Crystals of three elements compared by volume per atom and elastic constant C11

The table below lists the volume per atom and elastic constant C11 of 9 crystals of three elements, all calculated with MACE-MPA-0 in MACE 0.3.16.

| crystal | structure | volume per atom (Å³) | C11 (GPa) |
|---|---|---|---|
| Ni4PtSi3 | R3 | 12.10 | 202.8 |
| GaFe6Ge2 | P-62m | 12.59 | 193.4 |
| CoNi3Pd4 | R3m | 13.39 | 287.3 |
| HfNbN | P3m1 | 14.46 | 379.5 |
| RuWSi | half-Heusler | 16.71 | 353.8 |
| YbZnS2 | R-3m | 19.40 | 92.7 |
| Mg2MnIn | Heusler | 19.98 | 26.3 |
| ZnPbS2 | R-3m | 21.30 | 75.3 |
| BaPdSe3 | P6_3/mmc | 26.00 | 56.9 |

Crystals with a higher elastic constant C11 mostly have a smaller volume per atom, although this is a tendency rather than a strict rule. A counterexample is found in HfNbN and Ni4PtSi3: 379.5 GPa against 202.8 GPa in elastic constant C11, so HfNbN has the higher elastic constant C11, but 14.46 Å³ against 12.10 Å³ in volume per atom, so its volume per atom is larger. Another case that goes against the trend involves RuWSi and GaFe6Ge2. Although the elastic constant C11 of RuWSi (353.8 GPa) is higher than that of GaFe6Ge2 (193.4 GPa), the volume per atom of RuWSi (16.71 Å³) is larger than that of GaFe6Ge2 (12.59 Å³). No crystal in the table exceeds HfNbN in elastic constant C11 (379.5 GPa), and none falls below Mg2MnIn (26.3 GPa).